# Data on surface energy and mean nearest-neighbour distance for films that contain iridium

Using MACE at the MACE-MPA-0 level, we calculated the surface energy and mean nearest-neighbour distance of 12 films that contain iridium. The table summarizes the results.

<table>
<tr><th>crystal</th><th>crystal structure</th><th>film</th><th>surface energy (J/m²)</th><th>mean nearest-neighbour distance (Å)</th></tr>
<tr><td>TiIrO4(010)</td><td>Cmmm</td><td>6.4 Å</td><td>0.57</td><td>1.9269</td></tr>
<tr><td>Al2CoIr(110)</td><td>Heusler</td><td>4.1 Å</td><td>2.05</td><td>2.5397</td></tr>
<tr><td>IrGe(001)</td><td>Pnma</td><td>6.3 Å</td><td>1.34</td><td>2.4767</td></tr>
<tr><td>PtIrO4(010)</td><td>Cmmm</td><td>12.9 Å</td><td>1.16</td><td>1.9898</td></tr>
<tr><td>Ir3W(10-10)</td><td>P6_3/mmc</td><td>4.8 Å</td><td>2.90</td><td>2.6317</td></tr>
<tr><td>AlIr(110)</td><td>CsCl type</td><td>8.4 Å</td><td>1.90</td><td>2.5675</td></tr>
<tr><td>IrRuO4(100)</td><td>P-42_1m</td><td>8.9 Å</td><td>1.61</td><td>1.9476</td></tr>
<tr><td>ZrTaIr2Si2(100)</td><td>Pmn2_1</td><td>5.8 Å</td><td>2.54</td><td>2.4841</td></tr>
<tr><td>CuIr(110)</td><td>P4/mmm</td><td>15.0 Å</td><td>1.90</td><td>2.6123</td></tr>
<tr><td>TaIrSi2(100)</td><td>Pmn2_1</td><td>6.2 Å</td><td>1.39</td><td>2.4653</td></tr>
<tr><td>Rh5Ir(100)</td><td>C2/m</td><td>6.6 Å</td><td>1.89</td><td>2.7107</td></tr>
<tr><td>IrMo(11-20)</td><td>WC type</td><td>8.3 Å</td><td>3.00</td><td>2.5965</td></tr>
</table>

Crystals with a larger mean nearest-neighbour distance tend to have a higher surface energy as well. Compared with ZrTaIr2Si2(100), Rh5Ir(100) has a larger mean nearest-neighbour distance, 2.7107 Å against 2.4841 Å, and nevertheless a lower surface energy, 1.89 J/m² against 2.54 J/m². With similar mean nearest-neighbour distances of 2.4841 Å and 2.4653 Å, ZrTaIr2Si2(100) and TaIrSi2(100) still differ markedly in surface energy: 2.54 J/m² against 1.39 J/m².